**Table of ionisation energy and electron affinity for single layers that contain sulfur**

Calculations with LDA in GPAW with local orbitals gave the ionisation energy and electron affinity shown below for 8 single layers that contain sulfur. The geometries used here come from an earlier relaxation with rev-vdW-DF2.

```
crystal   ionisation energy (eV)  electron affinity (eV)
WMoS4                      6.101                   4.323
Sc2Ge2S5                   6.350                   5.332
Al2Ge2S5                   5.567                   5.495
GeSnS2                     5.101                   4.134
Ge2SeS                     4.923                   3.682
GeS                        5.201                   3.652
WS2                        5.951                   4.020
SnS                        4.807                   3.336
```

The electron affinity ranges from 3.336 eV for SnS to 5.495 eV for Al2Ge2S5. As a rule, the ionisation energy is higher for the crystals whose electron affinity is larger. The tendency does not hold for Al2Ge2S5 and WMoS4. Although Al2Ge2S5 has the larger electron affinity, 5.495 eV against 4.323 eV, its ionisation energy of 5.567 eV is lower than the 6.101 eV of WMoS4.